The table lists the band gaps of 16 crystals that contain silicon, calculated with PBE+D3(BJ) in CP2K. Before these calculations, the structures were relaxed using PBEsol. The mean atomic mass follows directly from the formula.

```
crystal            mean atomic mass (u)  band gap (eV)
SiO2 (P3_221)                      20.0          5.777
MgSiO3 (Pnma)                      20.1          5.681
Ca2SiO4 (P2_1/c)                   24.6          4.926
MgSiO3 (P2_1/c)                    20.1          4.769
SiGeO4 (C2)                        27.5          4.423
SiGeO4 (P2_1)                      27.5          4.193
SnSiO4 (I-4)                       35.1          3.431
Si4SnC5 (I-4)                      29.1          1.820
Cs2SiAs2 (Ibam)                    88.7          1.048
SiC3 (Imm2)                        16.0          0.548
Si2GeC (Pmn2_1)                    35.2          0.000
Si4Ge2SnC3 (P3m1)                  41.2          0.000
Si2SnTe8C (P3m1)                  100.6          0.000
Si2GeC (P3m1)                      35.2          0.000
Si3GeC2 (Pmm2)                     30.2          0.000
NaAlSi (P4/nmm)                    26.0          0.000
```

Crystals with a larger band gap mostly have a lower mean atomic mass. SiGeO4 (C2) goes against this: its band gap is larger than that of SiC3 (4.423 eV against 0.548 eV), yet its mean atomic mass is higher (27.5 u against 16.0 u).